I calculated the volume per atom and density of 16 crystals that contain carbon with PBE, using VASP 6.6.1, and the values are collected below. Only the mean atomic mass is not a calculated quantity here, since it follows from the formula.

| crystal | structure | mean atomic mass (u) | volume per atom (Å³) | density (g/cm³) |
|---|---|---|---|---|
| Cs3C5 | Pm-3m | 57 | 31.96 | 3.0 |
| NbC2 | Pn-3m | 39 | 16.91 | 3.8 |
| Hf2C | rutile | 123 | 16.43 | 12.4 |
| TiC2 | Pmmm | 24 | 14.68 | 2.7 |
| MgSc2C2 | P-3m1 | 28 | 13.54 | 3.4 |
| Si5C | P6/mmm | 25 | 13.39 | 3.2 |
| V2AlC | P-3m1 | 35 | 12.22 | 4.8 |
| Ta2AlC2N | Cmmm | 71 | 11.85 | 10.0 |
| MgC | P4/mmm | 18 | 10.96 | 2.8 |
| Si3C4 | R-3m | 19 | 10.65 | 2.9 |
| SiC | I-43d | 20 | 10.34 | 3.2 |
| YC12 | P-31m | 18 | 8.95 | 3.3 |
| Li2C | I4/mmm | 9 | 8.86 | 1.6 |
| B3C | R-3m | 11 | 8.40 | 2.2 |
| CO2 | I-42d | 15 | 7.86 | 3.1 |
| PtH6C2 | Fm-3m | 25 | 5.53 | 7.5 |

Most crystals with a higher mean atomic mass also have a higher density. One exception is Cs3C5: its mean atomic mass is higher than that of PtH6C2 (57 u against 25 u), yet its density is lower (3.0 g/cm³ against 7.5 g/cm³). Cs3C5 is less dense than PtH6C2 even though its atoms are heavier. The reason is that they take up more room, with a volume per atom of 31.96 Å³ against 5.53 Å³.